# Results for crystals of three elements: density and volume per atom

Here we have 16 crystals of three elements. Their density and volume per atom were computed with PBEsol, using VASP 6.6.1.

\begin{tabular}{lrrr}
\hline
crystal & structure & density (g/cm³) & volume per atom (Å³) \\
\hline
LiPd2Pb & Heusler & 10.900 & 16.26 \\
Co3NiGe4 & R3 & 9.056 & 12.06 \\
ZrGeTe & P4/nmm & 7.656 & 21.07 \\
Fe2NiCu & R-3m & 8.813 & 11.02 \\
Sn4SeS3 & Cmmm & 5.547 & 24.32 \\
Li2BrCl & Pmc2\_1 & 2.414 & 22.23 \\
Cd4Se3S & R3m & 5.453 & 27.35 \\
Co2CuO4 & spinel & 6.353 & 9.16 \\
ZnPdPb8 & P2/c & 11.100 & 27.37 \\
NbCoO4 & C2/m & 5.148 & 11.60 \\
InBBi2 & R3m & 8.540 & 26.42 \\
GaNi3C & Pm-3m & 8.214 & 10.42 \\
MgZn4O5 & C2/m & 6.277 & 9.68 \\
Si14GePb & P-4m2 & 3.308 & 21.12 \\
Co3NiC2 & Pm & 8.076 & 8.89 \\
Ge4Se3S5 & Cm & 4.708 & 20.21 \\
\hline
\end{tabular}

For these crystals, the volume per atom does not follow the density in any consistent way. Recall that the density follows from two numbers, the mean atomic mass in u and the volume per atom in Å³. Their ratio times 1.6605 gives the density in g/cm³.